### Crystals of four elements and their Poisson's ratio, band gap, elastic constant C11 and shear modulus

Below are 11 crystals of four elements. The columns give their Poisson's ratio, band gap, elastic constant C11 and shear modulus. These values come from r2SCAN calculations in VASP 6.6.1.

<table>
<tr><th>crystal</th><th>Poisson's ratio</th><th>band gap (eV)</th><th>C11 (GPa)</th><th>shear modulus (GPa)</th></tr>
<tr><td>HfBeAg2S4 (I-42m)</td><td>0.4013</td><td>2.19</td><td>86</td><td>14.5</td></tr>
<tr><td>MgCd5SeS5 (P31m)</td><td>0.3696</td><td>1.83</td><td>83</td><td>16.9</td></tr>
<tr><td>CsYCdN2 (P-4m2)</td><td>0.3369</td><td>0.44</td><td>97</td><td>15.7</td></tr>
<tr><td>Ba2AgSbO6 (I4/m)</td><td>0.3290</td><td>0.97</td><td>218</td><td>43.8</td></tr>
<tr><td>NbAlPb2O6 (Fm-3m)</td><td>0.2772</td><td>2.94</td><td>295</td><td>99.2</td></tr>
<tr><td>AlInB2N4 (P-4m2)</td><td>0.2561</td><td>2.22</td><td>485</td><td>144.3</td></tr>
<tr><td>Ba2YBiO6 (Fm-3m)</td><td>0.2536</td><td>2.73</td><td>255</td><td>75.6</td></tr>
<tr><td>Sc2Al4FeGe2 (I4/mmm)</td><td>0.2489</td><td>0.00</td><td>183</td><td>61.8</td></tr>
<tr><td>Al2BAsP2 (I-4m2)</td><td>0.2459</td><td>1.01</td><td>187</td><td>61.3</td></tr>
<tr><td>Ca6SiGeN2 (Fm-3m)</td><td>0.2238</td><td>0.00</td><td>110</td><td>41.6</td></tr>
<tr><td>TiAlFeCo (F-43m)</td><td>0.2103</td><td>0.41</td><td>406</td><td>148.5</td></tr>
</table>

The shear modulus mostly grows with the elastic constant C11. A few crystals may break this pattern. Compare Ba2AgSbO6 with Sc2Al4FeGe2. The elastic constant C11 is higher for Ba2AgSbO6, at 218 GPa against 183 GPa. The shear modulus of Ba2AgSbO6, 43.8 GPa, is nevertheless lower than that of Sc2Al4FeGe2, 61.8 GPa. The elastic constant C11 ranges from 83 GPa to 485 GPa. The low end is MgCd5SeS5. The high end is AlInB2N4.